### Crystals of space group P3m1 that contain sulfur: density, lattice parameter a and formation energy

The table lists density, lattice parameter a and formation energy for 8 crystals of space group P3m1 that contain sulfur, calculated with PBE+D3(BJ) in VASP 6.6.1. Unlike the other columns, mean atomic mass follows directly from the formula.

```
crystal,mean atomic mass (u),density (g/cm³),a (Å),formation energy (eV/atom)
NbFeS4,46.17,4.471,3.2623,-0.784
Ti2Mo2SeS7,49.25,4.521,3.2318,-1.080
GaIn2SeS3,67.79,4.566,3.9511,-0.535
SiSnSe3S,69.29,5.142,3.5993,-0.344
TiSn3Se4S4,70.68,5.103,3.6842,-0.615
Mo4TeSe4S3,76.96,6.644,3.2545,-0.727
Ga2Au2SeS3,88.57,6.793,4.3067,-0.177
Ta2W2Se7S,109.54,8.959,3.3376,-0.716
```

Of all entries, Ga2Au2SeS3 reaches the largest lattice parameter a (4.3067 Å), while Ti2Mo2SeS7 has the smallest (3.2318 Å). Crystals with a larger lattice parameter a mostly have a higher formation energy as well. Compare NbFeS4 with Mo4TeSe4S3: lattice parameter a 3.2623 Å and 3.2545 Å, formation energy -0.784 eV/atom and -0.727 eV/atom. Here the larger lattice parameter a comes with the lower formation energy.